We computed density, lattice parameter a and formation energy with r2SCAN in the unnamed plane-wave code for 7 crystals of space group Fm-3m that contain palladium, and the table gives the results. Unlike the other columns, the mean atomic mass needs no calculation, since the formula fixes it.

```
crystal	density (g/cm³)	mean atomic mass (u)	a (Å)	formation energy (eV/atom)
InPd6Sn	11.316	109	7.9993	-0.4963
InPd7	11.579	107	7.9007	-0.2545
AlPd7	10.893	96	7.7788	-0.3220
Cu6PdPt	11.393	85	7.3561	-0.1362
Cu7Pd	9.577	69	7.2579	-0.0464
Ba2ZrPdO6	6.869	57	8.1909	-2.6237
Sr2ZrPdO6	5.983	47	8.0443	-2.6158
```

If you compare crystals two at a time, the one with the higher formation energy mostly has the smaller lattice parameter a. The tendency does not hold for InPd7 compared with AlPd7. Although the formation energy of InPd7 is higher, at -0.2545 eV/atom against -0.3220 eV/atom, its lattice parameter a of 7.9007 Å is larger than the 7.7788 Å of AlPd7. The largest lattice parameter a in the table belongs to Ba2ZrPdO6 (8.1909 Å), the smallest to Cu7Pd (7.2579 Å).